## Calculated defect formation energy and maximum shift of a host atom of point defects in crystals that contain antimony

Calculations with MACE-MPA-0 in MACE gave the defect formation energy and maximum shift of a host atom of 15 point defects in crystals that contain antimony, which are listed here.

| crystal | crystal structure | defect | defect formation energy (eV) | max. shift of a host atom (Å) |
|---|---|---|---|---|
| Al2SbAs | P3m1 | Al vacancy (next to 1 As and 3 Sb), cell of 35 atoms | 1.82 | 0.382 |
| Al3InSb4 | Pmm2 | In-on-Al antisite (site 2 of 2), cell of 32 atoms | 0.14 | 0.127 |
| GaSb | zinc blende | Ar interstitial, cell of 33 atoms | 1.06 | 0.038 |
| BiSbTe3 | – | Te vacancy (next to 3 Bi and 3 Sb), sheet, cell of 19 atoms | 1.35 | 0.233 |
| Ga3In2Sb2As3 | R3m | Ga-on-Sb antisite (next to 3 Ga and 1 In), cell of 30 atoms | 0.78 | 0.161 |
| In3SbP2 | P3m1 | P-on-In antisite (next to 4 P), cell of 24 atoms | 1.74 | 0.379 |
| LaSb | rock salt | La vacancy, cell of 31 atoms | 2.57 | 0.057 |
| SbAs | R3m | Sb vacancy, cell of 31 atoms | 1.09 | 0.253 |
| Al5Sb3As2 | I-4m2 | Sb interstitial, cell of 31 atoms | 2.79 | 1.447 |
| Al3SbAsP | P3m1 | O interstitial, cell of 25 atoms | −2.46 | 0.513 |
| LaCeSb2Te2 | P4mm | Te vacancy (next to 4 Ce and 1 La), cell of 23 atoms | 2.84 | 0.108 |
| InPt6Sb | P4/mmm | Sb vacancy, cell of 31 atoms | 1.58 | 0.080 |
| Al2InBSb4 | Pmm2 | B vacancy, cell of 31 atoms | −0.65 | 0.281 |
| La2BiSb | R-3m | Bi-on-Sb antisite, cell of 28 atoms | 0.43 | 0.028 |
| LiPd2Sb | Heusler | Li vacancy, cell of 31 atoms | 1.46 | 0.018 |

- The largest maximum shift of a host atom in the table belongs to the Sb interstitial in Al5Sb3As2, at 1.447 Å. The smallest maximum shift of a host atom belongs to the Li vacancy in LiPd2Sb, at 0.018 Å.
- Within this set, the defect formation energy does not follow the maximum shift of a host atom in any clear way.
- Averaged over the 5 crystals that contain arsenic, the maximum shift of a host atom is 0.551 Å, against 0.135 Å for the rest.

The defects considered are neutral. Their energies are given relative to the pure elements as the source and sink of atoms.